The following table holds results for 9 point defects in crystals that contain germanium, namely their defect formation energy and maximum gap near the Fermi level. These were computed with rVV10 in VASP.

| crystal | crystal structure | defect | defect formation energy (eV) | max. gap near the Fermi level (eV) |
|---|---|---|---|---|
| ScGe2SbTe5 | P3m1 | Sb-on-Ge antisite (site 2 of 2), cell of 36 atoms | 0.8 | 0.260 |
| GeBi2Te4 | R-3m | Cu interstitial, cell of 29 atoms | 0.9 | 0.297 |
| GeSb2Te2S2 | R3m | Sb vacancy (next to 6 Te), cell of 27 atoms | 1.2 | 0.469 |
| Ge2SnPbSe4 | Pm | Ge vacancy (site 1 of 2), cell of 31 atoms | 1.5 | 0.467 |
| GeSnO2 | P4/nmm | Ge vacancy, cell of 31 atoms | 1.7 | 1.006 |
| Ge3SnSe2S2 | Pm | Sn vacancy, cell of 31 atoms | 2.1 | 0.769 |
| GeSe | Pnma | Se vacancy, +2% biaxial strain in the (100) plane, cell of 31 atoms | 2.2 | 0.556 |
| GeS2 | Ibam | S-on-Ge antisite, −2.4% biaxial strain in the (001) plane, cell of 36 atoms | 3.4 | 1.113 |
| GeSnO4 | P-3m1 | Ge vacancy, cell of 23 atoms | 9.0 | 0.955 |

At 9.0 eV, the defect formation energy of the Ge vacancy in GeSnO4 is the highest in this set, while the Sb-on-Ge antisite in ScGe2SbTe5 has the lowest defect formation energy, 0.8 eV. Across most of the table, the crystals with a higher defect formation energy are also the ones with a larger maximum gap near the Fermi level.

The Ge vacancy in GeSnO2 and the Se vacancy in GeSe are one counterexample. The defect formation energy of the Se vacancy in GeSe (2.2 eV) is higher than that of the Ge vacancy in GeSnO2 (1.7 eV), but the maximum gap near the Fermi level of the Se vacancy in GeSe (0.556 eV) is smaller than that of the Ge vacancy in GeSnO2 (1.006 eV). The 3 crystals that contain tellurium have a mean defect formation energy of 1.0 eV, against 3.3 eV for the rest. All defects considered here are neutral. Their energies refer to atoms exchanged with the pure elements.